## Crystals that contain holmium: density and volume per atom

So far, 12 crystals that contain holmium have been calculated with PBE in VASP, and their density and volume per atom are listed in the table. The column of mean atomic masses follows from each formula and needs no calculation.

```
crystal   structure  density (g/cm³)  volume per atom (Å³)  mean atomic mass (u)
RbHoBr4      P4/mmm             3.41                 46.29                  95.0
Ba2Ho3Te       R-3m             6.53                 38.04                 149.5
Ho4Ti         Im-3m             7.20                 32.66                 141.5
Ho3N           Cmmm             6.70                 31.55                 127.2
HoHgBr4       F-43m             6.14                 30.88                 114.2
Ho2O       P4_2/nmc             7.92                 24.18                 115.3
Ho2O           Pmmm             8.40                 22.78                 115.3
HoAuCl4      P6/mmm             6.37                 21.88                  84.0
HoHgF4         Cmmm             6.14                 19.89                  73.6
Ho2O           C2/c             9.80                 19.53                 115.3
HoO3          P-3m1             6.44                 13.73                  53.2
HoO3          Fm-3m             8.37                 10.56                  53.2
```

- Crystals with a higher mean atomic mass mostly have a larger volume per atom as well, though not in every case.
- Against this trend, Ho3N has a higher mean atomic mass than RbHoBr4 (127.2 u and 95.0 u), but its volume per atom of 31.55 Å³ is smaller than the 46.29 Å³ of RbHoBr4.
- The largest volume per atom in the table belongs to RbHoBr4, at 46.29 Å³, and the smallest to HoO3 (Fm-3m), at 10.56 Å³.